Calculated mean nearest-neighbour distance and maximum zone-centre phonon frequency without LO shift of crystals that contain platinum

Calculations with EAM in LAMMPS 22 Jul 2025 give the mean nearest-neighbour distance and maximum zone-centre phonon frequency without LO shift for each of the 9 crystals that contain platinum in the table.

| crystal | mean nearest-neighbour distance (Å) | max. phonon at Γ, no LO shift (cm⁻¹) |
|---|---|---|
| Co2Ni2Pt (R-3m) | 2.504 | 301 |
| Fe2NiPt (R3m) | 2.528 | 278 |
| Al3NiCuPt (P3m1) | 2.547 | 293 |
| Fe2Ni2AuPt3 (Pmm2) | 2.577 | 239 |
| CoPt (NiAs type) | 2.609 | 254 |
| Cu4Ag3Pt (R3m) | 2.621 | 257 |
| NiPdPt2 (Pmmm) | 2.626 | 218 |
| Fe6Pd5Pt (P4/mmm) | 2.639 | 242 |
| Cu4Ag3Pt (Pmm2) | 2.670 | 218 |

On the whole, the maximum zone-centre phonon frequency without LO shift and the mean nearest-neighbour distance move in opposite directions: where the maximum zone-centre phonon frequency without LO shift is higher, the mean nearest-neighbour distance is mostly smaller. An exception can be seen in Cu4Ag3Pt (R3m) and Fe2Ni2AuPt3. With a maximum zone-centre phonon frequency without LO shift of 257 cm⁻¹ against 239 cm⁻¹, Cu4Ag3Pt (R3m) has the higher maximum zone-centre phonon frequency without LO shift, and still its mean nearest-neighbour distance is larger: 2.621 Å against 2.577 Å for Fe2Ni2AuPt3.